# Mean nearest-neighbour distance and surface energy computed for a set of films with (100) faces that contain sulfur

We calculated mean nearest-neighbour distance and surface energy for 12 films with (100) faces that contain sulfur. All values come from SevenNet-l3i5 calculations carried out in SevenNet.

```
crystal,crystal structure,film,mean nearest-neighbour distance (Å),surface energy (J/m²)
CdSO4(100),Pmn2_1,9.9 Å,1.618,0.322
Pb2SeS(100),P4/nmm,4.3 Å,2.793,0.152
ZnSO4(100),I-4,10.0 Å,1.561,0.338
InAg2BS4(100),I-4,5.5 Å,2.145,0.297
CaSO4(100),Cmcm,10.5 Å,1.638,0.241
TiNbS4(100),Cmmm,12.5 Å,2.382,0.244
Sc2GeS4(100),I-4m2,7.8 Å,2.477,0.289
Cd5Se4S(100),Immm,3.9 Å,2.580,0.212
Pb5Se4S(100),Immm,8.7 Å,2.840,0.224
BaZnSO(100),Cmcm,7.8 Å,2.246,0.530
VS2(100),rutile,8.5 Å,2.269,0.017
TlS(100),I4/mcm,3.8 Å,2.754,0.141
```

In most pairs of crystals, the one with the higher surface energy has the smaller mean nearest-neighbour distance. The comparison of Pb5Se4S(100) with VS2(100) runs against the tendency: the surface energy of Pb5Se4S(100) is higher (0.224 J/m² against 0.017 J/m²), whereas its mean nearest-neighbour distance is larger (2.840 Å against 2.269 Å). Here, too, the tendency does not hold. For Sc2GeS4(100), the surface energy is higher than for CaSO4(100) (0.289 J/m² and 0.241 J/m²), whereas the mean nearest-neighbour distance is larger (2.477 Å and 1.638 Å). Of all the entries, BaZnSO(100) reaches the highest surface energy and VS2(100) the lowest, with 0.530 J/m² and 0.017 J/m² respectively. For CaSO4(100) and TiNbS4(100), the surface energy is nearly equal (0.241 J/m² against 0.244 J/m²), whereas the mean nearest-neighbour distance differs markedly (1.638 Å against 2.382 Å).